This table covers 13 point defects in crystals that contain yttrium. The columns give distance to the site's neighbours and change in volume per atom, calculated with PET-OMat-S in UPET.

```
crystal     crystal structure                      defect  mean distance to neighbours (Å)  change in volume (%)
YAuSn                  P6_3mc                      25% Cd                             3.01                 1.464
YP                  rock salt  Ba-doped, cell of 32 atoms                             3.01                 2.950
Y4Sb2S3                 P-6m2                      25% Ge                             2.98                -1.081
YGa5Co                 P4/mmm  Zr-doped, cell of 28 atoms                             2.94                -1.692
YHfC4                    Pmmm                      25% Ca                             2.83                -0.036
Y2AlSi2                  Immm                    16.7% Ga                             2.57                 1.262
YCo5                   P6/mmm                    3.33% Zn                             2.47                 0.601
YSc2In2N5                  Cm   O-doped, cell of 30 atoms                             2.38                 0.138
Y3Sc2InN6                P3m1  Zr-doped, cell of 36 atoms                             2.28                 0.248
YScAlN3                  P3m1  Ge-doped, cell of 24 atoms                             2.17                 0.507
YRu3B2                 P6/mmm                     8.33% C                             2.14                -0.290
Y3Sc2In3N8                 Pm  Ti-doped, cell of 32 atoms                             2.01                -0.650
Y2C3N6                   C2/m                    8.33% As                             1.81                29.387
```

Here the distance to the site's neighbours says little about the change in volume per atom. No clear trend is seen. Split the table by whether the crystals contain nitrogen. The 5 that do have a mean distance to the site's neighbours of 2.13 Å. The others have a mean of 2.74 Å.